The unnamed code was used to calculate the change in volume per atom and distance to the site's neighbours of 13 point defects in crystals that contain selenium with PBE+D3(BJ), and the results were entered in the table.

```
crystal       crystal structure                                                               defect  change in volume (%)  mean distance to neighbours (Å)
MoSe2                  P6_3/mmc                                            P-doped, cell of 24 atoms                  −1.6                             2.40
TaMo3Se2S6                   Pm                                           Cl-doped, cell of 24 atoms                   0.3                             2.49
Al8Se5S3                     Pm                                           Cd-doped, cell of 32 atoms                  −0.2                             2.61
Hf2TiSe6                  P-3m1                                           Nb-doped, cell of 36 atoms                   0.2                             2.61
WMoSeS3                    P3m1                                                             11.1% Bi                   2.2                             2.66
Hf2SnSe6                  P-3m1                                           As-doped, cell of 36 atoms                  −1.3                             2.66
W4SeS7                     P3m1                                           Sb-doped, cell of 48 atoms                   0.6                             2.78
Ga4TeSe3                   P3m1  I-doped, +2.4% biaxial strain in the (0001) plane, cell of 32 atoms                   1.5                             2.83
Bi3Sb3Te5Se4                 P1                                           As-doped, cell of 30 atoms                  −1.7                             2.83
ZrHf2Se6                   C2/m                                           Te-doped, cell of 54 atoms                   0.7                             2.87
BiSbTe2Se                    P1                                           Pb-doped, cell of 30 atoms                  −0.5                             3.09
Sb2SeSI2                 P2_1/m                                                             12.5% Pb                   0.6                             3.09
Sb2TeSeS                   P2/m                                                             6.25% Hg                  −0.4                             3.12
```

The change in volume per atom ranged from −1.7 % for As-doped Bi3Sb3Te5Se4 to 2.2 % for WMoSeS3 with 11.1% Bi. The change in volume per atom of a crystal here gave no useful indication of its distance to the site's neighbours.